# Computed bulk modulus, density, shear modulus and minimum optical phonon frequency for crystals that contain cobalt

The table below lists the bulk modulus, density, shear modulus and minimum optical phonon frequency of 8 crystals that contain cobalt, all calculated with PET-OMat-S in UPET.

| crystal | bulk modulus (GPa) | density (g/cm³) | shear modulus (GPa) | min. optical phonon at Γ (cm⁻¹) |
|---|---|---|---|---|
| MgCoO2 (P3m1) | 119.83 | 3.9 | 36 | 127.41 |
| TiAl2Co2 (I4/mmm) | 133.93 | 5.4 | 71 | 164.64 |
| Ti2CoCu (P4mm) | 137.26 | 6.6 | 59 | 166.63 |
| CeYCo4Si4 (C2/m) | 138.93 | 6.4 | 89 | 110.83 |
| Al6Co3Ni2Ag (P-3m1) | 145.97 | 6.2 | 56 | 76.42 |
| Fe2Co7Pd (P3m1) | 146.79 | 9.1 | 53 | 29.80 |
| CoNiPt (Imm2) | 171.55 | 13.8 | 92 | 135.60 |
| NbCoRu (Imma) | 231.59 | 9.9 | 81 | -72.43 |

The density ranges from 3.9 g/cm³ for MgCoO2 up to 13.8 g/cm³ for CoNiPt. On the whole, crystals with a higher bulk modulus also have a higher density, though not every pair follows this. Not all crystals follow this pattern. The bulk modulus is higher for Al6Co3Ni2Ag (145.97 GPa) than for Ti2CoCu (137.26 GPa), whereas the density of Al6Co3Ni2Ag (6.2 g/cm³) is lower than that of Ti2CoCu (6.6 g/cm³).

In this table a negative phonon frequency stands for an imaginary one, which means the structure is not stable in this form.